How crystals of space group Imm2 compare in densities

For 9 crystals of space group Imm2, we calculated the densities. The calculations used HSE06 and were carried out in the unnamed code. The mean atomic mass is not a computed result. It follows directly from each formula.

| crystal | mean atomic mass (u) | density (g/cm³) |
|---|---|---|
| Pd3Rh5W | 113.07 | 13.4 |
| Ti2VMoN2 | 45.11 | 6.4 |
| Cu2SiTe3 | 89.66 | 5.7 |
| ZrTiMoN3 | 46.18 | 7.4 |
| TiAu3Pt5 | 179.35 | 18.8 |
| BaHf2PbO6 | 79.75 | 9.1 |
| BaSrPb2O6 | 73.53 | 8.1 |
| HfAu7Pt | 194.71 | 18.4 |
| Pd3Rh5Mo | 103.31 | 12.2 |

- In most cases, the crystals with the higher mean atomic mass also show the higher density.
- Compare Cu2SiTe3 with ZrTiMoN3. The mean atomic mass is 89.66 u for Cu2SiTe3 and 46.18 u for ZrTiMoN3. The density is 5.7 g/cm³ for Cu2SiTe3 and 7.4 g/cm³ for ZrTiMoN3. So Cu2SiTe3 has the higher mean atomic mass but the lower density.
- The atoms of Cu2SiTe3 are heavier than those of ZrTiMoN3, yet Cu2SiTe3 is the less dense of the two. The reason is space. Each atom in Cu2SiTe3 takes up 26.31 Å³, against 10.33 Å³ in ZrTiMoN3. Density is mean atomic mass divided by volume per atom, so the extra room outweighs the extra mass.
- The density is highest for TiAu3Pt5 (18.8 g/cm³) and lowest for Cu2SiTe3 (5.7 g/cm³).